The table lists mean nearest-neighbour distance, density and formation energy for 8 crystals that contain iodine. All values were calculated with PET-OMat-S in UPET.

| crystal | structure | mean nearest-neighbour distance (Å) | density (g/cm³) | formation energy (eV/atom) |
|---|---|---|---|---|
| K3ErI6 | Fm-3m | 3.3289 | 3.397 | -1.50 |
| Cs2GeSnI6 | P4/m | 3.2391 | 4.392 | -1.01 |
| CdIBr | P4/nmm | 3.1706 | 5.306 | -0.49 |
| Cs2SnI4Br2 | I4/mmm | 3.1111 | 4.209 | -1.17 |
| K2SnI6 | P2_1/c | 3.0744 | 3.920 | -0.99 |
| Na3SI | R3m | 2.8746 | 2.506 | -1.16 |
| La2Co2I | P-6m2 | 2.8395 | 6.763 | -0.66 |
| MnHgPI | P3m1 | 2.7397 | 6.539 | -0.07 |

The density ranges from 2.506 g/cm³ for Na3SI to 6.763 g/cm³ for La2Co2I. Sort the rows by density, and the formation energy mostly rises along with it. One exception is K3ErI6. Its density is higher than that of Na3SI, 3.397 g/cm³ against 2.506 g/cm³. Yet its formation energy is lower, -1.50 eV/atom against -1.16 eV/atom.